Minimum direct gaps across crystals that contain magnesium

Here are 17 crystals that contain magnesium. We calculated their minimum direct gaps with r2SCAN, using Quantum ESPRESSO. Before these runs, the structures had already been relaxed, using PBEsol. The mean atomic mass is just the formula, worked out. No calculation needed.

```
crystal           structure  mean atomic mass (u)  minimum direct gap (eV)
MgHgS2                 P3m1                 72.25                      1.0
MgZnCd2O4              P3m1                 47.31                      0.5
MgZn3O4                P3m1                 35.56                      1.7
Mg2Zn3O5                R3m                 32.47                      1.8
MgZnO2                 R-3m                 30.42                      3.7
MgZnO2                P-4m2                 30.42                      2.5
MgZnO2               Pmc2_1                 30.42                      2.7
MgZnO2                   Cm                 30.42                      2.5
MgS2                   R-3m                 29.48                      1.4
Mg2ZrTiO6            P4/mmm                 28.37                      1.7
Mg3ZnO4                Cmmm                 25.29                      4.2
MgZnSi2O6                Cm                 24.18                      4.2
Na2Mg2CS               P4mm                 23.11                      1.3
Na2MgF4              I4/mmm                 20.90                      7.0
NaMgF3     cubic perovskite                 20.86                      7.5
MgO2                   R-3m                 18.77                      3.0
MgBe2N2               P-3m1                 14.07                      5.7
```

For the minimum direct gap, the two ends are NaMgF3 at 7.5 eV and MgZnCd2O4 at 0.5 eV. Now compare the mean atomic mass with the minimum direct gap. A higher mean atomic mass mostly comes with a smaller minimum direct gap. But look at MgZnO2 (R-3m) and Na2Mg2CS. MgZnO2 (R-3m) has the higher mean atomic mass, 30.42 u against 23.11 u. Yet its minimum direct gap is larger: 3.7 eV against 1.3 eV.